Below are the volume per atom, formation energy and density of 11 crystals that contain germanium. The calculations used PET-OMat-S as implemented in UPET 0.3.1. No calculation is needed for the mean atomic mass, since the formula determines it.

| crystal | structure | volume per atom (Å³) | formation energy (eV/atom) | density (g/cm³) | mean atomic mass (u) |
|---|---|---|---|---|---|
| HgGeAsN | P3m1 | 20.7 | 0.400 | 7.26 | 91 |
| Si14GeC | P3m1 | 19.3 | 0.138 | 2.56 | 30 |
| SiGeSn2 | Pmm2 | 28.8 | 0.120 | 4.87 | 85 |
| GeSnSb4Te8 | P2/m | 30.8 | -0.020 | 6.54 | 121 |
| Co4SiGe | R-3m | 12.8 | -0.061 | 7.27 | 56 |
| Mn3Ge | P6_3/mmc | 11.6 | -0.099 | 8.51 | 59 |
| Zn2GeSnAs4 | Aem2 | 25.1 | -0.142 | 5.15 | 78 |
| TiMoGe4 | P4/mmm | 15.8 | -0.216 | 7.60 | 72 |
| Cu2GeSe3 | Cc | 22.3 | -0.241 | 5.42 | 73 |
| Pd2SiGe | Pmm2 | 16.9 | -0.351 | 7.70 | 78 |
| La2MgGe2 | P4/mbm | 26.2 | -0.772 | 5.67 | 89 |

Of all entries, Mn3Ge has the highest density (8.51 g/cm³) and Si14GeC the lowest density (2.56 g/cm³). Crystals with a larger volume per atom mostly have a lower density. GeSnSb4Te8 and Si14GeC run counter to this tendency. The volume per atom of GeSnSb4Te8 (30.8 Å³) exceeds that of Si14GeC (19.3 Å³), whereas the density of GeSnSb4Te8 (6.54 g/cm³) is higher than that of Si14GeC (2.56 g/cm³). Comparing GeSnSb4Te8 with Si14GeC, the volume per atom points to a lower density for GeSnSb4Te8. The heavier atoms of GeSnSb4Te8, 121 u on average against 30 u, reverse this and make GeSnSb4Te8 the denser crystal.